Results for crystals of four elements: elastic constant C33, mean nearest-neighbour distance and formation energy

The table below lists the elastic constant C33, mean nearest-neighbour distance and formation energy of 9 crystals of four elements, calculated with PET-OMat-S in UPET 0.3.1.

| crystal | C33 (GPa) | mean nearest-neighbour distance (Å) | formation energy (eV/atom) |
|---|---|---|---|
| RbGaCuN2 (P-4m2) | 80.6 | 2.2347 | 0.23 |
| Cu2SnAsP (P4mm) | 77.3 | 2.5250 | 0.09 |
| MgZnGa2Ge2 (P3m1) | 48.7 | 2.7265 | 0.03 |
| Zn2CuAuGe2 (R3m) | 121.8 | 2.5180 | −0.04 |
| Na4Ca2CS2 (P4/mmm) | 31.7 | 2.6093 | −0.26 |
| Fe8Si6GeSn (R3) | 330.4 | 2.3158 | −0.29 |
| HfCrAlC (P6_3mc) | 270.2 | 2.2411 | −0.40 |
| BaHfBiSb (R3m) | 76.1 | 3.1109 | −0.58 |
| Hf6AlSiC4 (P-6m2) | 317.5 | 2.3748 | −0.88 |

- The mean nearest-neighbour distance and the elastic constant C33 broadly move in opposite directions: crystals with a larger mean nearest-neighbour distance mostly show a lower elastic constant C33.
- Compare Hf6AlSiC4 with RbGaCuN2: the former has the larger mean nearest-neighbour distance, at 2.3748 Å against 2.2347 Å, but its elastic constant C33 of 317.5 GPa is higher than the 80.6 GPa of RbGaCuN2.
- Averaged over the 3 crystals that contain hafnium, the elastic constant C33 is 221.3 GPa. The remaining crystals average 115.1 GPa.